# A table of formation energy and volume per atom for crystals that contain lead

Here, 13 crystals that contain lead are listed with their formation energy and volume per atom. Each value was computed with PBE in the unnamed plane-wave code.

| crystal | structure | formation energy (eV/atom) | volume per atom (Å³) |
|---|---|---|---|
| BaNb2PbO6 | P4/mmm | -2.4081 | 13.8 |
| ZrTi2PbO6 | P4/mmm | -2.3479 | 11.9 |
| CaTi2PbTeO5 | Amm2 | -2.3088 | 17.6 |
| LaTaPb2O6 | Amm2 | -2.2497 | 18.7 |
| Ti2Pb2N3F3 | Pmmm | -1.3876 | 13.5 |
| Cs2LiPb3I9 | P-3m1 | -0.9831 | 52.0 |
| Tl2CuPb2O6 | I4/mmm | -0.7062 | 15.5 |
| Sn4PbTe2S3 | R3m | -0.3765 | 28.5 |
| AlPd3Pb2 | R-3m | -0.3380 | 19.4 |
| PtPb2 | P31m | -0.1580 | 26.7 |
| KNaPb7 | P3m1 | -0.0638 | 35.9 |
| Na2Pb7 | P-3m1 | -0.0225 | 34.8 |
| Ge2SnPb | R3m | 0.1461 | 31.7 |

When the formation energy is higher, the volume per atom is usually larger too. The trend does not hold for PtPb2 and Cs2LiPb3I9. PtPb2 has a formation energy of -0.1580 eV/atom, while Cs2LiPb3I9 has -0.9831 eV/atom. However, PtPb2 has a volume per atom of 26.7 Å³, which is smaller than the 52.0 Å³ of Cs2LiPb3I9. Of all crystals in the table, Cs2LiPb3I9 has the largest volume per atom, at 52.0 Å³. ZrTi2PbO6 has the smallest volume per atom, at 11.9 Å³. I split the table into two groups. The 5 crystals that contain oxygen have a mean volume per atom of 15.5 Å³. For the rest, the mean is 30.3 Å³.